**Films with (100) faces, computed minimum direct gap and electron affinity**

The table lists minimum direct gap and electron affinity for 9 films with (100) faces. All values were calculated with PBE in CP2K 2026.2. The structures used here come from a relaxation with PBEsol. That step came first.

<table>
<tr><th>crystal</th><th>crystal structure</th><th>film</th><th>minimum direct gap (eV)</th><th>electron affinity (eV)</th></tr>
<tr><td>RbAuO2(100)</td><td>Cmcm</td><td>9.4 Å</td><td>1.38</td><td>2.4</td></tr>
<tr><td>Ag3PS4(100)</td><td>Pmn2_1</td><td>3.8 Å</td><td>1.88</td><td>3.5</td></tr>
<tr><td>SiGeSn(100)</td><td>Ima2</td><td>8.2 Å, H-capped</td><td>0.96</td><td>3.6</td></tr>
<tr><td>HfTiO4(100)</td><td>Pmn2_1</td><td>5.8 Å</td><td>4.12</td><td>3.6</td></tr>
<tr><td>ZrTiO4(100)</td><td>I-4m2</td><td>7.8 Å</td><td>3.24</td><td>3.8</td></tr>
<tr><td>CdPbSe2(100)</td><td>Pmn2_1</td><td>6.1 Å</td><td>0.76</td><td>4.1</td></tr>
<tr><td>Mg3Zn2HgO6(100)</td><td>C2</td><td>14.7 Å</td><td>1.25</td><td>4.7</td></tr>
<tr><td>Al2GaAs2P(100)</td><td>Imm2</td><td>5.9 Å</td><td>0.61</td><td>5.1</td></tr>
<tr><td>Al4GaAs5(100)</td><td>Imm2</td><td>6.0 Å</td><td>0.57</td><td>5.1</td></tr>
</table>

HfTiO4(100) has the largest minimum direct gap in the table, 4.12 eV. The smallest minimum direct gap belongs to Al4GaAs5(100), with 0.57 eV. A larger minimum direct gap mostly goes with a smaller electron affinity. HfTiO4(100) does not follow this. Its minimum direct gap is larger than that of RbAuO2(100), 4.12 eV against 1.38 eV. Yet its electron affinity is larger: 3.6 eV against 2.4 eV. Of the crystals in the table, 4 contain oxygen. Mean minimum direct gap of this group: 2.50 eV. Mean minimum direct gap of the others: 0.96 eV.